For this table we calculated the maximum atomic spin moment and density of states near the Fermi level of 6 point defects in crystals that contain nickel, using revPBE as implemented in SIESTA 5.4.2. We started from structures that had been relaxed with PBEsol.

| crystal | crystal structure | defect | max. spin moment of an atom (μB) | DOS within 0.4 eV of the Fermi level (states/eV per atom) |
|---|---|---|---|---|
| Cd2Co3Ni3N2 | Pmmm | 25% O | 1.146 | 0.823 |
| NiPd | C2/m | Pd vacancy (next to 10 Ni and 2 Pd), cell of 23 atoms | 0.834 | 1.423 |
| FeNi3 | P4/mmm | 25% Ga, +2.4% biaxial strain in the (001) plane | 2.798 | 0.780 |
| FeCoNi | I4mm | Pt-doped, cell of 27 atoms | 2.612 | 1.004 |
| Fe3CoNi4Pd4 | Pmm2 | 16.7% Mn | 3.269 | 0.791 |
| NiMoSi | half-Heusler | 25% Ga | 0.918 | 1.057 |

At the upper end of the maximum atomic spin moment range is Fe3CoNi4Pd4 with 16.7% Mn, with 3.269 μB. At the lower end is the Pd vacancy in NiPd, with 0.834 μB. Crystals with a larger maximum atomic spin moment tend to have a lower density of states near the Fermi level, though not in every case. One exception is Pt-doped FeCoNi. Its maximum atomic spin moment is larger than that of Cd2Co3Ni3N2 with 25% O (2.612 μB against 1.146 μB), yet its density of states near the Fermi level is higher (1.004 states/eV per atom against 0.823 states/eV per atom). Of the crystals in the table, 3 contain iron. Their mean maximum atomic spin moment is 2.893 μB, while the rest average 0.966 μB.